## Calculated electron affinity and minimum direct gap of films with (0001) faces

Calculations with r2SCAN in GPAW gave the electron affinity and minimum direct gap listed here for 10 films with (0001) faces. All calculations use crystal structures relaxed previously with PBE.

```
crystal          crystal structure                               film  electron affinity (eV)  minimum direct gap (eV)
Ge4F(0001)                       –   13 Å, H-capped, F at the surface                   6.928                     0.30
Ga2O3(0001)                   R-3c                              9.1 Å                   3.973                     3.31
Ge4Cl(0001)                      –  13 Å, H-capped, Cl at the surface                   5.794                     0.33
Ge4Br(0001)                      –  13 Å, H-capped, Br at the surface                   5.427                     0.26
Rb3Bi(0001)               P6_3/mmc                             17.4 Å                   1.824                     0.40
Al2GaBiO6(0001)                  –             9 Å, Bi at the surface                   0.679                     4.11
Te(0001)                    P3_121                              6.0 Å                   5.348                     1.03
Y2O3(0001)                   P-3m1                              5.9 Å                   2.200                     4.69
AlGaO3(0001)                     –             9 Å, Ga at the surface                   2.717                     4.17
Tl6TeO6(0001)                  R-3                              3.7 Å                   1.784                     3.79
```

Across the table, the electron affinity tends to be smaller in crystals whose minimum direct gap is larger. Compare Ga2O3(0001) and Rb3Bi(0001): the minimum direct gap is 3.31 eV for Ga2O3(0001) and 0.40 eV for Rb3Bi(0001), while the electron affinity is 3.973 eV and 1.824 eV. So the crystal with the larger minimum direct gap here has the larger electron affinity. Of the crystals, 3 contain germanium. Their mean electron affinity is 6.050 eV, compared with 2.646 eV for the remainder. Ge4F(0001) has the largest electron affinity, 6.928 eV, while Al2GaBiO6(0001) has the smallest, 0.679 eV.